### Crystals of space group Imm2: longitudinal speed of sound and minimum optical phonon frequency

The table lists the longitudinal speed of sound and minimum optical phonon frequency of 11 crystals of space group Imm2, all calculated with PET-OMAD-S in UPET.

```
crystal     longitudinal speed of sound (km/s)  min. optical phonon at Γ (cm⁻¹)
Ti2SiC                                     8.6                            266.6
TiVW2N2                                    5.9                            128.2
Zr4HfCN4                                   7.0                            112.1
Hf4NbC3N2                                  6.2                             98.2
TaNbBiAs                                   4.4                             96.2
Ga3As2P                                    4.9                             71.2
Al2Ga2InP5                                 6.0                             59.1
Ga5SbAs4                                   4.5                             55.4
MgCd2S3                                    4.5                             51.3
Al2InSb3                                   4.0                             46.9
Mg5TeSe4                                   4.2                             41.0
```

No crystal in the table had a longitudinal speed of sound above that of Ti2SiC, which was 8.6 km/s, or below that of Al2InSb3, which was 4.0 km/s. The longitudinal speed of sound tended to follow the minimum optical phonon frequency. Crystals whose minimum optical phonon frequency was higher generally showed a higher longitudinal speed of sound. TiVW2N2 and Hf4NbC3N2 went against this. With a minimum optical phonon frequency of 128.2 cm⁻¹, TiVW2N2 exceeded Hf4NbC3N2, at 98.2 cm⁻¹, yet the longitudinal speed of sound of TiVW2N2 was 5.9 km/s and thus lower than the 6.2 km/s of Hf4NbC3N2. Of the crystals in the table, 3 contain carbon. Their longitudinal speed of sound averaged 7.3 km/s, whereas the others averaged 4.8 km/s.